Electron affinity, ionisation energy and minimum direct gap of films with (100) faces that contain oxygen

For 9 films with (100) faces that contain oxygen, the electron affinity, ionisation energy and minimum direct gap were obtained from r2SCAN calculations in VASP 6.6.1 and are collected in the following table. The atomic positions and cell parameters had been optimized with PBEsol before these calculations were performed.

```
crystal,crystal structure,film,electron affinity (eV),ionisation energy (eV),minimum direct gap (eV)
MgHfTiO5(100),C2/m,10.0 Å,4.66,7.63,2.967
InHO2(100),Pmn2_1,9.9 Å,4.57,6.78,2.250
ZrHfO4(100),Pmmn,7.1 Å,2.05,6.09,4.108
HfO2(100),P4_2/nmc,3.6 Å,1.99,6.37,4.422
AgIO4(100),I-42m,5.2 Å,5.85,7.10,1.410
Y3P3S2O10(100),–,"10 Å, S at the surface",2.46,5.73,3.277
Li2CdSiO4(100),C2/m,14.4 Å,0.54,2.84,2.594
AlNO4(100),P2_1,11.6 Å,5.36,7.72,2.361
SiGeO4(100),Pmn2_1,8.3 Å,5.50,7.25,1.749
```

On the whole, crystals with a larger electron affinity are found to have a higher ionisation energy. This tendency does not hold for AgIO4(100) and MgHfTiO5(100). Although AgIO4(100) has the larger electron affinity of the two (5.85 eV against 4.66 eV), its ionisation energy, 7.10 eV, is lower than that of MgHfTiO5(100), 7.63 eV. The largest electron affinity in the table is found for AgIO4(100) (5.85 eV), and the smallest for Li2CdSiO4(100) (0.54 eV).